# Density, maximum atomic spin moment and effective electron mass for crystals that contain fluorine

The density, maximum atomic spin moment and effective electron mass given here for 10 crystals that contain fluorine come from PBEsol calculations in VASP 6.6.1. Mean atomic mass is derived from composition and is not a calculated result.

| crystal | density (g/cm³) | max. spin moment of an atom (μB) | electron mass (mₑ) | mean atomic mass (u) |
|---|---|---|---|---|
| MnIn2F4 (I4/mmm) | 5.1 | 4.52 | 0.4 | 51.51 |
| RbMnF3 (cubic perovskite) | 4.4 | 4.48 | 0.5 | 39.48 |
| Rb2MnF4 (I4/mmm) | 4.1 | 4.49 | 0.5 | 43.12 |
| RbKMnF4 (I4mm) | 3.6 | 4.54 | 0.5 | 36.50 |
| MgMnF4 (Cmmm) | 3.6 | 4.57 | 0.5 | 25.87 |
| NaMnF3 (cubic perovskite) | 3.2 | 4.46 | 0.5 | 26.98 |
| Na2MnF4 (I4/mmm) | 2.9 | 4.46 | 0.6 | 25.27 |
| MgNiF4 (Cmmm) | 4.0 | 1.69 | 2.1 | 26.50 |
| MnNi3F8 (P2/m) | 4.7 | 4.40 | 2.3 | 31.92 |
| BaSrMn2F12 (R-3m) | 4.5 | 2.69 | 4.6 | 35.18 |

The maximum atomic spin moment ranges from 1.69 μB for MgNiF4 to 4.57 μB for MgMnF4. As a rule, the effective electron mass is smaller where the maximum atomic spin moment is larger. MgMnF4 and MnIn2F4 run against the tendency. MgMnF4 has the larger maximum atomic spin moment, 4.57 μB against 4.52 μB, yet the larger effective electron mass, 0.5 mₑ against 0.4 mₑ.